The entries in the table are the density, mean nearest-neighbour distance and formation energy of 9 crystals of space group Cmmm that contain oxygen, computed with LDA in VASP. The mean atomic mass is simply obtained from the formula, whereas the other values come from the calculations.

| crystal | density (g/cm³) | mean nearest-neighbour distance (Å) | mean atomic mass (u) | formation energy (eV/atom) |
|---|---|---|---|---|
| Hf2TaWO8 | 10.02 | 2.02 | 71 | -3.1696 |
| Sr2CaPb3O9 | 7.40 | 2.20 | 65 | -1.9265 |
| Hf2WMoO8 | 9.08 | 1.99 | 64 | -2.9624 |
| GePbO4 | 8.32 | 1.93 | 57 | -1.5473 |
| SnTeO4 | 6.57 | 2.08 | 52 | -1.5811 |
| NaSrSn2O6 | 5.78 | 2.13 | 44 | -2.1103 |
| ZrNb3O8 | 5.87 | 2.02 | 41 | -3.1277 |
| TiV2WO8 | 6.37 | 1.91 | 38 | -2.8188 |
| NbAlO4 | 5.05 | 1.92 | 31 | -3.2088 |

- The highest density in the table belongs to Hf2TaWO8 (10.02 g/cm³), the lowest to NbAlO4 (5.05 g/cm³).
- The mean atomic mass and the density go roughly hand in hand: a higher mean atomic mass usually comes with a higher density.
- NaSrSn2O6 and TiV2WO8 show that the rule can fail. The mean atomic mass is higher for NaSrSn2O6 (44 u) than for TiV2WO8 (38 u), whereas the density is lower for NaSrSn2O6 (5.78 g/cm³) than for TiV2WO8 (6.37 g/cm³).
- The volume per atom of NaSrSn2O6 is 12.7 Å³, while that of TiV2WO8 is 10.0 Å³. This difference is why NaSrSn2O6 ends up less dense than TiV2WO8, despite its heavier atoms, since density is the mean atomic mass divided by the volume per atom.